**Band gap and effective hole mass for crystals of space group C2**

For each of 12 crystals of space group C2, the band gap and effective hole mass were calculated using r2SCAN as implemented in VASP 6.6.1, and the results are collected in the following table. Prior to these calculations, the geometries were optimised with PBE.

| crystal | band gap (eV) | hole mass (mₑ) |
|---|---|---|
| SiGe3O8 | 4.217 | 2.932 |
| Li2TaNbO6 | 4.200 | 1.601 |
| Al4N3F3 | 3.490 | 2.039 |
| ScInGe2O7 | 3.352 | 1.597 |
| CdSi2SnO7 | 3.186 | 1.820 |
| CdGe2SnO7 | 2.251 | 2.442 |
| YSc2Al2InN6 | 1.947 | 0.470 |
| BiSbS3 | 1.528 | 1.029 |
| Na2BiSbO4 | 1.497 | 1.046 |
| CdSi2PbO7 | 1.416 | 1.616 |
| Al3Ga2InSb6 | 0.740 | 0.112 |
| BiSbTe3 | 0.519 | 0.444 |

Crystals with a larger effective hole mass generally also have a larger band gap, although the trend is not without exceptions. A comparison of CdGe2SnO7 and Li2TaNbO6 runs against this tendency. CdGe2SnO7 has the larger effective hole mass of the two (2.442 mₑ against 1.601 mₑ), while its band gap (2.251 eV) is smaller than that of Li2TaNbO6 (4.200 eV). These results do not establish that every crystal considered can be produced, and a number of them remain purely hypothetical.